Using LDA in SIESTA, we calculated the ionisation energy, electron affinity and band gap of 6 films that contain arsenic, which the table below summarizes. The calculations start from structures previously relaxed with HSE06.

| crystal | crystal structure | film | ionisation energy (eV) | electron affinity (eV) | band gap (eV) |
|---|---|---|---|---|---|
| Al2BAs3(010) | Imm2 | 17.1 Å | 4.8 | 4.204 | 0.6 |
| ZnInAsTe(11-20) | R3m | 10.7 Å | 5.2 | 4.373 | 0.8 |
| ZnInAsSe(11-20) | R3m | 16.7 Å | 5.3 | 4.480 | 0.8 |
| GaAlAs2(110) | I-42d | 14.0 Å | 5.2 | 4.375 | 0.8 |
| BaMg2As2(11-20) | P-3m1 | 8.9 Å | 4.0 | 2.650 | 1.3 |
| SrMg2As2(10-11) | P-3m1 | 13.5 Å | 3.8 | 2.323 | 1.5 |

The ionisation energy is highest for ZnInAsSe(11-20) (5.3 eV) and lowest for SrMg2As2(10-11) (3.8 eV). A higher ionisation energy is, in most cases, accompanied by a larger electron affinity.